Computed density and volume per atom across crystals that contain lithium

For 10 crystals that contain lithium, we calculated the density and volume per atom using MACE-MPA-0 as implemented in MACE, and the results are collected here.

| crystal | density (g/cm³) | volume per atom (Å³) |
|---|---|---|
| LiRh (WC type) | 6.82 | 13.38 |
| Li3As (Cu3Au type) | 2.55 | 15.57 |
| Li3Co2SbO6 (C2/m) | 4.87 | 10.12 |
| Li4CoCuO4 (P2/m) | 3.65 | 9.74 |
| LiMnPO4 (Pnma) | 3.28 | 11.34 |
| Li2Ti3NbO8 (R-3m) | 4.06 | 11.06 |
| Li2SiPbO4 (P3_121) | 5.35 | 12.14 |
| LiNbO3 (R3m) | 3.76 | 13.06 |
| SrLi2TaNbO7 (Cmmm) | 5.44 | 12.41 |
| Li7TaO6 (R3) | 4.03 | 9.58 |

Li3As shows the largest volume per atom in the table, at 15.57 Å³, while Li7TaO6 shows the smallest, at 9.58 Å³. The density does not follow the volume per atom in any obvious way here. The density follows from the mean atomic mass in u divided by the volume per atom in Å³, times 1.6605 for g/cm³.